Comparison of formation energies across crystals of two elements

The values of formation energies shown here for 14 crystals of two elements come from r2SCAN+rVV10 calculations carried out in the unnamed plane-wave code. The mean atomic mass depends only on the formula, so it is not an outcome of the calculations.

\begin{tabular}{lrr}
\hline
crystal & mean atomic mass (u) & formation energy (eV/atom) \\
\hline
SrO2 (Pnma) & 39.9 & -2.14 \\
NiSi2 (fluorite) & 38.3 & -0.37 \\
SiC (rock salt) & 20.0 & 0.48 \\
CdS (rock salt) & 72.2 & -0.75 \\
NiAl (CsCl type) & 42.8 & -0.67 \\
Ni3Ge (Pm-3m) & 62.2 & -0.26 \\
PbSe (zinc blende) & 143.1 & -0.36 \\
AuAl2 (fluorite) & 83.6 & -0.46 \\
CsH (Pm-3m) & 67.0 & -0.30 \\
BeS (rock salt) & 20.5 & -0.64 \\
Sr2Sb (I4/mmm) & 99.0 & -1.06 \\
MoPt2 (Immm) & 162.0 & -0.39 \\
Rh2Ge (Pnma) & 92.8 & -0.48 \\
CoSi2 (fluorite) & 38.4 & -0.43 \\
\hline
\end{tabular}

Across these crystals, the formation energy and the mean atomic mass do not appear to be related in any obvious way. The formation energy is highest for SiC and lowest for SrO2, at 0.48 eV/atom and −2.14 eV/atom respectively. The 3 crystals that contain silicon have a mean formation energy of −0.11 eV/atom, compared with −0.68 eV/atom for the rest.